**Minimum direct gaps for a set of crystals that contain germanium**

Here are the minimum direct gaps I calculated for 17 crystals that contain germanium, using PBE as implemented in GPAW 26.7.0. Before these calculations, the structures were relaxed with PBEsol. Unlike the other columns, the mean atomic mass was not calculated but simply taken from the formula.

```
crystal       structure  mean atomic mass (u)  minimum direct gap (eV)
MgGeN2           Pna2_1                    31                      2.9
SiGe              P-6m2                    50                      0.5
Ge3PbTe4             Cm                   117                      0.6
Rb2Ge2Br3Cl3      P-4m2                    66                      0.4
Ge3CO8               C2                    30                      3.5
Si5Ge7               Cm                    54                      0.2
Si2GeSnO8         I-4m2                    31                      1.6
GeO2             P3_121                    35                      3.5
Ge2SeSO6             Pm                    35                      2.8
GeSn2Te2S          P3m1                   100                      0.2
ZnGeN2             R-3m                    42                      1.1
Si3Ge3N8           R-3m                    30                      2.8
GeSn3O8              P2                    46                      1.4
Ge3PbTe2Se2        C2/m                   105                      0.3
GeO2           P6_3/mmc                    35                      2.9
Si3Ge5Sn2            C2                    68                      0.7
Cd4Si2GeSnN8         P1                    51                      1.2
```

The 6 crystals that contain oxygen have a mean minimum direct gap of 2.6 eV, while the others average 1.0 eV. The mean atomic mass and the minimum direct gap broadly run against each other here, so that a higher mean atomic mass usually comes with a smaller minimum direct gap. Not every pair fits, though. Ge3PbTe4 has a mean atomic mass of 117 u and Si5Ge7 one of 54 u, so Ge3PbTe4 is the one with the higher mean atomic mass, and still its minimum direct gap of 0.6 eV is larger than the 0.2 eV of Si5Ge7.

Whether all of these crystals can be made is not something these calculations can tell, and some of them exist only on paper so far.